# Worked example with crystals with the rock-salt structure that contain chlorine and their band gaps

For this exercise we took 6 crystals with the rock-salt structure that contain chlorine and calculated their band gaps with G0W0@PBE, using VASP. The results are in the table. Before these calculations, the crystal structures had been relaxed with r2SCAN. The column with the mean atomic mass was taken from the formulas, not from the calculations.

| crystal | mean atomic mass (u) | band gap (eV) |
|---|---|---|
| CsCl | 84 | 7.6 |
| AgCl | 72 | 2.2 |
| RbCl | 60 | 7.8 |
| KCl | 37 | 8.0 |
| NaCl | 29 | 8.1 |
| LiCl | 21 | 9.0 |

When we sorted the crystals by mean atomic mass, the band gap mostly went the other way: where the mean atomic mass was higher, the band gap was usually smaller. Not all crystals followed this. Compared with AgCl, CsCl had a higher mean atomic mass, 84 u against 72 u, and still a larger band gap, 7.6 eV against 2.2 eV. Of all the crystals, LiCl had the largest band gap (9.0 eV), while AgCl had the smallest (2.2 eV).